Point defects in crystals that contain gallium: calculated defect formation energy and maximum shift of a host atom

Calculated values of defect formation energy and maximum shift of a host atom are reported here for 8 point defects in crystals that contain gallium. They were obtained with MACE at the MACE-MPA-0+D3(BJ) level.

<table>
<tr><th>crystal</th><th>crystal structure</th><th>defect</th><th>defect formation energy (eV)</th><th>max. shift of a host atom (Å)</th></tr>
<tr><td>GaIn3O6</td><td>R3</td><td>Ga-on-In antisite (site 1 of 3), cell of 40 atoms</td><td>-0.27</td><td>0.158</td></tr>
<tr><td>Al3Ga2InAs6</td><td>Pm</td><td>Cu interstitial, cell of 25 atoms</td><td>1.22</td><td>0.267</td></tr>
<tr><td>GaIn3Se3S</td><td>P3m1</td><td>Ga interstitial, cell of 33 atoms</td><td>0.35</td><td>0.217</td></tr>
<tr><td>Ga2In2TeSe3</td><td>P3m1</td><td>Te interstitial, cell of 33 atoms</td><td>2.32</td><td>3.233</td></tr>
<tr><td>Mg2AlGa3O8</td><td>Cm</td><td>O vacancy (site 6 of 6), cell of 27 atoms</td><td>5.42</td><td>0.390</td></tr>
<tr><td>Ga5As3N2</td><td>Imm2</td><td>He interstitial, cell of 31 atoms</td><td>0.30</td><td>0.028</td></tr>
<tr><td>GaInO3</td><td>R-3</td><td>Ga-on-In antisite, cell of 40 atoms</td><td>-0.45</td><td>0.162</td></tr>
<tr><td>Ga8Se5S3</td><td>P3m1</td><td>Ga interstitial, cell of 49 atoms</td><td>0.69</td><td>0.199</td></tr>
</table>

The maximum shift of a host atom ranges from 0.028 Å for the He interstitial in Ga5As3N2 to 3.233 Å for the Te interstitial in Ga2In2TeSe3. As a rule, though not in every case, the maximum shift of a host atom is larger for crystals whose defect formation energy is higher. A comparison of the He interstitial in Ga5As3N2 and the Ga-on-In antisite in GaInO3 runs against this tendency. The He interstitial in Ga5As3N2 has the higher defect formation energy of the two (0.30 eV against -0.45 eV), while its maximum shift of a host atom (0.028 Å) is smaller than that of the Ga-on-In antisite in GaInO3 (0.162 Å). A mean maximum shift of a host atom of 1.216 Å is found for the 3 crystals that contain selenium, and a mean of 0.201 Å for all others.